The table below collects the distance to the site's neighbours and change in volume per atom for 17 point defects in crystals that contain indium. Every value comes from a PBE calculation carried out in CP2K.

```
crystal       crystal structure                                              defect  mean distance to neighbours (Å)  change in volume (%)
In2AsN                     P3m1                                            12.5% Si                             2.56                   3.2
AlInSbAs                   Pmm2                                            12.5% Cd                             2.75                   1.1
Ti3InC                    Pm-3m                                            8.33% Ta                             2.17                   0.5
InCuPI               I2_12_12_1                                              25% Zn                             2.35                   2.9
InGaZnO4                    R3m                                            14.3% Si                             1.78                  -0.3
InSb                   wurtzite                                              25% Pb                             3.04                   4.9
Al2In2AsN3                   Pm                                             16.7% O                             1.82                   1.8
In6AsP5                      Cm                           S-doped, cell of 24 atoms                             2.69                   1.5
InN                    wurtzite   5.56% C, −1.5% biaxial strain in the (0001) plane                             2.17                   0.5
In6PN5                     P3m1                                            5.56% Sn                             2.17                   0.5
KIn2AgS4                    I-4                                            6.25% Cl                             2.83                   0.6
Y2ScInN4                    R3m                                               25% O                             2.40                  -0.9
InAg5Sn2                   Pmm2                                            12.5% Ga                             2.99                  -1.0
CsIn2Ag2As3               P-4m2  12.5% Sn, −0.75% biaxial strain in the (001) plane                             3.01                   1.3
Al2In2SbAs2P               Pmm2                                              25% Se                             2.70                   2.2
In5SbP4                   I-4m2                                              10% Mg                             2.57                  -0.7
In5AsP4                     R3m                                            8.33% Sn                             2.79                   2.5
```

Of all entries, InSb with 25% Pb has the largest change in volume per atom, at 4.9 %, while InAg5Sn2 with 12.5% Ga has the smallest change in volume per atom, at -1.0 %. There is no evident connection between the distance to the site's neighbours and the change in volume per atom of the crystals listed here. The distance to the site's neighbours hardly separates InSb with 25% Pb (3.04 Å) from InAg5Sn2 with 12.5% Ga (2.99 Å), while the change in volume per atom does: 4.9 % against -1.0 %.